For 14 crystals that contain ruthenium, the Debye temperature, mean nearest-neighbour distance, shear modulus and Poisson's ratio were calculated with PET-OMAD-S using UPET, and the results are given in the table.

| crystal | structure | elastic Debye temperature (K) | mean nearest-neighbour distance (Å) | shear modulus (GPa) | Poisson's ratio |
|---|---|---|---|---|---|
| Nb2CuRu | P4/mmm | 292 | 2.713 | 44.4 | 0.3880 |
| TaNb2Ru3 | P4/mmm | 304 | 2.700 | 60.7 | 0.3832 |
| Ti2RuMo | P4/mmm | 356 | 2.659 | 56.0 | 0.3623 |
| TaCuRu2 | Heusler | 327 | 2.626 | 73.1 | 0.3620 |
| TiTa2Ru3 | P4/mmm | 320 | 2.679 | 73.0 | 0.3619 |
| In2Ru | Fddd | 273 | 2.780 | 46.5 | 0.3404 |
| Nb2FeRuSb2 | P-4m2 | 351 | 2.582 | 68.3 | 0.3249 |
| LuRu2Si2 | I4/mmm | 356 | 2.504 | 65.2 | 0.3197 |
| RuSi | P2_13 | 469 | 2.376 | 90.7 | 0.3057 |
| Ru6WMo | P-6m2 | 452 | 2.672 | 140.3 | 0.2984 |
| HfRuSi | Pnma | 377 | 2.532 | 88.1 | 0.2962 |
| PdRu | P4/mmm | 443 | 2.674 | 127.7 | 0.2905 |
| Al2Ru3Si | P-3m1 | 517 | 2.530 | 110.7 | 0.2858 |
| RuMo3Ge4 | R3 | 433 | 2.477 | 97.6 | 0.2827 |

Values of the mean nearest-neighbour distance range from 2.376 Å for RuSi to 2.780 Å for In2Ru. Across the table, a higher Debye temperature mostly coincides with a smaller mean nearest-neighbour distance. An exception to this tendency is provided by Ru6WMo and LuRu2Si2: Ru6WMo has the higher Debye temperature of the two (452 K against 356 K), yet its mean nearest-neighbour distance (2.672 Å) is larger than that of LuRu2Si2 (2.504 Å).